Below are 10 point defects in crystals that contain copper with their maximum shift of a host atom and outward shift of the neighbours, all calculated with EAM using LAMMPS 22 Jul 2025.

| crystal | crystal structure | defect | max. shift of a host atom (Å) | mean outward shift of neighbours (Å) |
|---|---|---|---|---|
| ZrCu5 | F-43m | Cu vacancy (16-fold site), cell of 23 atoms | 0.028 | 0.018 |
| Al5CuWMo | Cmmm | Mo-on-W antisite, +1.5% biaxial strain in the (110) plane, cell of 32 atoms | 0.023 | 0.004 |
| CoCu2Ag | Pmm2 | Co-on-Cu antisite (site 1 of 2), cell of 32 atoms | 0.033 | -0.016 |
| Cu | hcp | Cu vacancy, +2% biaxial strain in the (0001) plane, cell of 35 atoms | 0.032 | -0.022 |
| CoNiCu | I4mm | Co vacancy, cell of 26 atoms | 0.035 | -0.025 |
| CuPt | R-3m | Cu-on-Pt antisite, cell of 32 atoms | 0.028 | -0.026 |
| TaAlCu | Amm2 | Cu-on-Al antisite (next to 4 Al, 2 Cu and 6 Ta), cell of 36 atoms | 0.270 | -0.032 |
| Cu2AgPd | P4/mmm | Pd vacancy, cell of 31 atoms | 0.072 | -0.043 |
| Al4Cu9 | P-43m | Cu vacancy (site 4 of 6), cell of 51 atoms | 0.137 | -0.046 |
| AlCu | P-1 | Al vacancy (next to 6 Al and 6 Cu), cell of 29 atoms | 0.134 | -0.054 |

The Cu-on-Al antisite in TaAlCu has the largest maximum shift of a host atom in the table, 0.270 Å. The Mo-on-W antisite in Al5CuWMo has the smallest maximum shift of a host atom, 0.023 Å. Where the outward shift of the neighbours is larger, the maximum shift of a host atom tends to be smaller. An exception: the Co-on-Cu antisite in CoCu2Ag has a larger outward shift of the neighbours than the Cu-on-Pt antisite in CuPt (-0.016 Å against -0.026 Å), and still its maximum shift of a host atom of 0.033 Å is larger than that of the Cu-on-Pt antisite in CuPt, 0.028 Å.